## Calculated gap between filled and empty levels and maximum atomic spin moment for point defects in crystals that contain oxygen

The following gap between filled and empty levels and maximum atomic spin moment of 7 point defects in crystals that contain oxygen were calculated with SIESTA 5.4.2 at the vdW-DF level. All crystal structures are those relaxed with PBE before the present runs.

| crystal | crystal structure | defect | gap between filled and empty levels (eV) | max. spin moment of an atom (μB) |
|---|---|---|---|---|
| CaLa2SnO6 | R-3 | Bi-doped, cell of 40 atoms | 0.00 | 0.2 |
| Si3GeO8 | C2/m | Ag-doped, cell of 36 atoms | 0.33 | 0.4 |
| SiO2 | P4_2/mnm | F interstitial, +1.2% biaxial strain in the (001) plane, cell of 25 atoms | 1.05 | 0.5 |
| ZnSnO3 | C2/m | Al-doped, cell of 30 atoms | 0.05 | 0.4 |
| TiWBi2O8 | C2 | 12.5% N | 0.77 | 0.8 |
| ZrHfSi2O8 | I-4 | Ga-doped, cell of 24 atoms | 0.00 | 0.1 |
| MgZnO2 | P3m1 | Mg vacancy (site 3 of 3), cell of 35 atoms | 0.00 | 0.4 |

The maximum atomic spin moment tends to follow the gap between filled and empty levels: a larger gap between filled and empty levels usually comes with a larger maximum atomic spin moment. Compare the F interstitial in SiO2 with TiWBi2O8 with 12.5% N: the gap between filled and empty levels is 1.05 eV against 0.77 eV, while the maximum atomic spin moment is 0.5 μB against 0.8 μB, so the maximum atomic spin moment of the F interstitial in SiO2 is smaller despite its larger gap between filled and empty levels.